The table lists the distance to the site's neighbours, density of states near the Fermi level, substitution energy and change in volume per atom of 12 nitrogen-doped crystals, calculated with r2SCAN in the unnamed plane-wave code.

```
crystal	crystal structure	defect	mean distance to neighbours (Å)	DOS within 0.4 eV of the Fermi level (states/eV per atom)	substitution energy (eV)	change in volume (%)
Ba2IrO4	I4/mmm	N-doped, cell of 35 atoms	1.87	0.48	4.2	0.4
VB2	P6/mmm	N-doped, cell of 24 atoms	1.64	0.49	3.6	0.8
La3AlO	Pm-3m	N-doped, cell of 40 atoms	2.50	0.60	2.7	0.5
La3GaO	Pm-3m	N-doped, cell of 35 atoms	2.49	0.62	2.6	0.5
RuO2	P4_2/mnm	N-doped, cell of 24 atoms	1.89	0.57	2.6	0.4
TiNbS4	Cmmm	N-doped, cell of 24 atoms	2.00	0.37	0.8	-1.7
ScB2	P6/mmm	N-doped, cell of 24 atoms	1.83	0.26	0.7	-1.9
Si3GeSn2C4	P3m1	N-doped, cell of 40 atoms	2.13	0.11	0.4	0.2
Cr23C6	Fm-3m	N-doped, cell of 29 atoms	2.08	0.80	-0.2	-0.3
YC2	I4/mmm	N-doped, cell of 24 atoms	1.30	0.24	-1.0	-0.8
NbSiC2	P3m1	N-doped, cell of 32 atoms	1.93	0.28	-1.3	-0.7
Nb2Si3C5	P3m1	N-doped, cell of 40 atoms	1.98	0.31	-1.9	-0.4
```

The highest substitution energy belongs to N-doped Ba2IrO4 (4.2 eV), the lowest to N-doped Nb2Si3C5 (−1.9 eV). Where the change in volume per atom is larger, the substitution energy tends to be higher too.

The trend fails for N-doped Nb2Si3C5 against N-doped ScB2. With the larger change in volume per atom (−0.4 % against −1.9 %), N-doped Nb2Si3C5 has the lower substitution energy (−1.9 eV against 0.7 eV). Averaged over the 5 crystals that contain carbon, the substitution energy is −0.8 eV, against 2.5 eV for the remainder. The energies given are those of neutral defects, taking atoms from or giving them to the pure elements.